For 12 crystals of three elements, I calculated the density and volume per atom with PBEsol, using the unnamed plane-wave code. The values are collected below. For clarity, the mean atomic mass is derived from the formula and is not a calculated result.

| crystal | density (g/cm³) | mean atomic mass (u) | volume per atom (Å³) |
|---|---|---|---|
| Li8S3O (Pm-3m) | 1.76 | 14.0 | 13.18 |
| Ca2NiH4 (Cmmm) | 2.84 | 20.4 | 11.95 |
| Zn3CdO4 (Cm) | 6.06 | 46.6 | 12.76 |
| VMoC (P2/m) | 7.68 | 53.0 | 11.45 |
| VCrNi8 (P4/m) | 9.01 | 57.2 | 10.55 |
| TiMoSi (Fmmm) | 6.54 | 57.3 | 14.54 |
| NbNiSi (half-Heusler) | 6.74 | 59.9 | 14.75 |
| LaLuO3 (R-3c) | 8.30 | 72.4 | 14.48 |
| NbCrMo (P3m1) | 9.08 | 80.3 | 14.69 |
| Pt4Si3Ge (R3m) | 12.96 | 117.2 | 15.01 |
| GeSn4Te5 (R-3m) | 6.57 | 118.5 | 29.96 |
| LaCdIr (P-62m) | 11.06 | 147.8 | 22.20 |

Crystals with a larger volume per atom tend to have a higher mean atomic mass as well, although the trend is not strict. Compare Li8S3O with VCrNi8. The volume per atom is 13.18 Å³ for Li8S3O and 10.55 Å³ for VCrNi8, so it is larger for Li8S3O, yet the mean atomic mass of Li8S3O, 14.0 u, is lower than the 57.2 u of VCrNi8. NbNiSi and Pt4Si3Ge are practically equal in volume per atom (14.75 Å³, 15.01 Å³) yet differ clearly in mean atomic mass (59.9 u, 117.2 u).